Density of states near the Fermi level, Fermi velocity and formation energy for a set of crystals that contain gold

For 16 crystals that contain gold we tabulate the density of states near the Fermi level, Fermi velocity and formation energy. These are computed results, obtained with PBEsol using SIESTA.

| crystal | DOS within 0.2 eV of the Fermi level (states/eV per atom) | mean Fermi velocity (×10⁵ m/s) | formation energy (eV/atom) |
|---|---|---|---|
| Li3Au (Fm-3m) | 0.33 | 7.34 | -0.3580 |
| Al2Au (antifluorite) | 0.30 | 11.05 | -0.3954 |
| CaAu3 (I4/mmm) | 0.35 | 9.04 | -0.5252 |
| ScAuPb2 (Heusler) | 0.83 | 5.00 | -0.0685 |
| Zn2AuGe (F-43m) | 0.45 | 9.78 | 0.0919 |
| Ga3Au (Amm2) | 0.36 | 10.50 | -0.0508 |
| Cu2AuSn (P3m1) | 0.33 | 9.81 | 0.2474 |
| InCuAu (half-Heusler) | 0.39 | 11.08 | 0.1219 |
| VZn2Au (P4/mmm) | 0.58 | 4.03 | -0.1203 |
| Ag2AuSn (F-43m) | 0.23 | 10.63 | -0.0590 |
| Sc2AuSn (F-43m) | 1.95 | 1.38 | -0.2668 |
| Ni3Au (R-3m) | 1.50 | 2.31 | 0.2090 |
| YAu2 (I4/mmm) | 0.36 | 6.49 | -0.8918 |
| AuPt (WC type) | 0.51 | 7.18 | 0.0689 |
| Mg2CdAu (Heusler) | 0.28 | 13.11 | -0.3798 |
| AuSbSe2 (R3m) | 0.58 | 6.92 | -0.0280 |

The highest density of states near the Fermi level in the table belongs to Sc2AuSn, at 1.95 states/eV per atom, and the lowest to Ag2AuSn, at 0.23 states/eV per atom. The density of states near the Fermi level and the Fermi velocity tend to move in opposite directions: a higher density of states near the Fermi level mostly goes with a lower Fermi velocity. One case running against this is InCuAu, whose density of states near the Fermi level (0.39 states/eV per atom) exceeds that of Li3Au (0.33 states/eV per atom) while its Fermi velocity (11.08 ×10⁵ m/s) is higher than that of Li3Au (7.34 ×10⁵ m/s).